Substitution energy and distance to the site's neighbours of lead-doped crystals: calculated values

This table holds calculated substitution energy and distance to the site's neighbours for 7 lead-doped crystals. The calculations used PBEsol and were run in VASP.

```
crystal,crystal structure,defect,substitution energy (eV),mean distance to neighbours (Å)
Li2O,antifluorite,"Pb-doped, cell of 24 atoms",6.700,2.339
Lu2O3,P-3m1,"Pb-doped, −1.5% biaxial strain in the (0001) plane, cell of 30 atoms",7.262,2.429
YScInN3,P3m1,"Pb-doped, cell of 24 atoms",2.319,2.453
BiFeO3,R3c,"Pb-doped, cell of 30 atoms",0.652,2.533
TaNb3P4,C2,"Pb-doped, cell of 32 atoms",4.713,2.697
Al2InAs3,P3m1,"Pb-doped, −1% biaxial strain in the (0001) plane, cell of 24 atoms",1.855,2.737
GaIn3As4,R3m,"Pb-doped, cell of 32 atoms",1.023,2.771
```

The distance to the site's neighbours and the substitution energy tend to move in opposite directions in this set. Against this trend, Pb-doped Al2InAs3 has a substitution energy of 1.855 eV, which is higher than the 0.652 eV of Pb-doped BiFeO3, although its distance to the site's neighbours of 2.737 Å is larger than the 2.533 Å of Pb-doped BiFeO3. The 3 crystals that contain indium have a mean substitution energy of 1.732 eV, the others a mean of 4.832 eV.

All defects here are neutral. Their energies refer to atoms exchanged with the pure elements.